The following table reports calculated electron affinity, surface energy and minimum direct gap for 18 films with (11-20) faces, obtained with PBE in the unnamed plane-wave code.

| crystal | crystal structure | film | electron affinity (eV) | surface energy (J/m²) | minimum direct gap (eV) |
|---|---|---|---|---|---|
| Mg4TeSe3(11-20) | R3m | 6.5 Å | 3.3 | 0.4 | 2.36 |
| Zn3CdSe2S2(11-20) | P3m1 | 6.0 Å | 3.9 | 0.3 | 2.06 |
| In3AsP2(11-20) | P3m1 | 6.4 Å | 4.4 | 0.6 | 0.94 |
| AlGa2As2P(11-20) | P3m1 | 10.0 Å | 4.3 | 0.7 | 1.25 |
| ZnS(11-20) | wurtzite | 5.8 Å | 3.5 | 0.4 | 2.72 |
| MgZnO2(11-20) | P3m1 | 6.6 Å | 3.6 | 1.1 | 2.22 |
| MgZnSeS(11-20) | P3m1 | 12.1 Å | 3.7 | 0.3 | 2.35 |
| Y2O3(11-20) | P-3m1 | 7.3 Å | 1.6 | 1.3 | 2.87 |
| CaClF(11-20) | P6_3/mmc | 7.9 Å | 1.7 | 0.4 | 5.30 |
| AlGaAsN(11-20) | P3m1 | 7.2 Å | 4.5 | 0.1 | 0.51 |
| LuYSe2F2(11-20) | R-3m | 8.1 Å | 3.0 | 0.6 | 2.40 |
| SnPbSe2(11-20) | R-3m | 17.3 Å | 3.9 | 0.2 | 0.58 |
| Ga2InSbAs2(11-20) | P3m1 | 10.7 Å | 4.1 | 0.4 | 0.66 |
| SrPbCl4(11-20) | R-3m | 10.0 Å | 2.7 | 0.2 | 4.16 |
| AlGa2AsP2(11-20) | P3m1 | 7.9 Å | 4.1 | 0.7 | 1.54 |
| Y2Ni2BiSb(11-20) | R3m | 4.5 Å | 3.1 | 1.1 | 0.33 |
| Zn2Cd2Te3Se(11-20) | R3m | 6.7 Å | 3.8 | 0.2 | 1.51 |
| BN(11-20) | wurtzite | 7.7 Å | 2.7 | 2.2 | 4.24 |

With an electron affinity of 4.5 eV, AlGaAsN(11-20) stands at the upper end of the range, while Y2O3(11-20), at 1.6 eV, marks the lower end. In general, the electron affinity decreases as the minimum direct gap increases, so that a larger minimum direct gap mostly goes with a smaller electron affinity. Comparing AlGa2AsP2(11-20) and Y2Ni2BiSb(11-20) shows a deviation from this behaviour, since AlGa2AsP2(11-20) combines a larger minimum direct gap (1.54 eV against 0.33 eV) with an electron affinity that is larger (4.1 eV against 3.1 eV).